### Table of formation energies for crystals of space group Pm that contain sulfur

The following table gives the formation energies for 11 crystals of space group Pm that contain sulfur. The values are results of r2SCAN+D3(BJ) calculations run in GPAW 26.7.0. The mean atomic mass is obtained from the formula of each compound and is therefore not an outcome of the calculations.

<table>
<tr><th>crystal</th><th>mean atomic mass (u)</th><th>formation energy (eV/atom)</th></tr>
<tr><td>Pt2Se3S</td><td>110</td><td>-0.4510</td></tr>
<tr><td>VWMo2S8</td><td>57</td><td>-0.8976</td></tr>
<tr><td>TiMoTeSe2S</td><td>77</td><td>-0.8821</td></tr>
<tr><td>GaIn3Se2S2</td><td>80</td><td>-0.7069</td></tr>
<tr><td>W2Mo2TeSe4S3</td><td>92</td><td>-0.7530</td></tr>
<tr><td>W4Te5S3</td><td>122</td><td>-0.3576</td></tr>
<tr><td>In8Te3Se3S2</td><td>100</td><td>-0.5882</td></tr>
<tr><td>W3MoTe6S2</td><td>123</td><td>-0.3642</td></tr>
<tr><td>Ga8Te3Se3S2</td><td>78</td><td>-0.5892</td></tr>
<tr><td>NbMoSe2S2</td><td>68</td><td>-1.0158</td></tr>
<tr><td>Al8Te3Se3S2</td><td>56</td><td>-0.6909</td></tr>
</table>

Crystals with a higher formation energy tend to have a higher mean atomic mass as well, although the relation is not strict. A counterexample is provided by Al8Te3Se3S2 and TiMoTeSe2S. The former has the higher formation energy, -0.6909 eV/atom as opposed to -0.8821 eV/atom, but the lower mean atomic mass, 56 u as opposed to 77 u. The highest formation energy in the table belongs to W4Te5S3 (-0.3576 eV/atom), whereas the lowest formation energy is found for NbMoSe2S2 (-1.0158 eV/atom). Taken as a group, the 5 crystals that contain molybdenum have a mean formation energy of -0.7825 eV/atom, against -0.5640 eV/atom for the rest of the table.